This table gives calculated electron affinity, band gap and ionisation energy for 8 films that contain oxygen. All values come from PBE+D4 calculations that we run in CP2K. We first relax all structures with PBEsol and then carry out the calculations on them.

```json
[
  {"crystal": "SiO2(0001)", "crystal structure": "P3_221", "film": "5.5 Å", "electron affinity (eV)": 4.590, "band gap (eV)": 3.7, "ionisation energy (eV)": 8.3},
  {"crystal": "Si2N2O(010)", "crystal structure": "Cmc2_1", "film": "8.3 Å", "electron affinity (eV)": 3.554, "band gap (eV)": 3.0, "ionisation energy (eV)": 6.6},
  {"crystal": "Cs2BrClO6(010)", "crystal structure": "Cm", "film": "12.8 Å", "electron affinity (eV)": 2.372, "band gap (eV)": 4.1, "ionisation energy (eV)": 6.5},
  {"crystal": "KLaC2O6(010)", "crystal structure": "Cm", "film": "10.4 Å", "electron affinity (eV)": 1.790, "band gap (eV)": 4.4, "ionisation energy (eV)": 6.2},
  {"crystal": "ZnO(10-10)", "crystal structure": "wurtzite", "film": "5.6 Å", "electron affinity (eV)": 4.513, "band gap (eV)": 1.4, "ionisation energy (eV)": 5.9},
  {"crystal": "CsCNO(010)", "crystal structure": "Pnma", "film": "9.6 Å", "electron affinity (eV)": 1.022, "band gap (eV)": 4.4, "ionisation energy (eV)": 5.5},
  {"crystal": "Ag2O(111)", "crystal structure": "Pn-3m", "film": "10.9 Å", "electron affinity (eV)": 4.661, "band gap (eV)": 0.4, "ionisation energy (eV)": 5.0},
  {"crystal": "InCuO2(11-20)", "crystal structure": "P6_3/mmc", "film": "8.3 Å", "electron affinity (eV)": 4.301, "band gap (eV)": 0.2, "ionisation energy (eV)": 4.5}
]
```

The band gap and the electron affinity mostly move in opposite directions: a larger band gap usually comes with a smaller electron affinity. SiO2(0001) does not follow this trend. Its band gap is larger than that of InCuO2(11-20) (3.7 eV against 0.2 eV), but its electron affinity is larger (4.590 eV against 4.301 eV).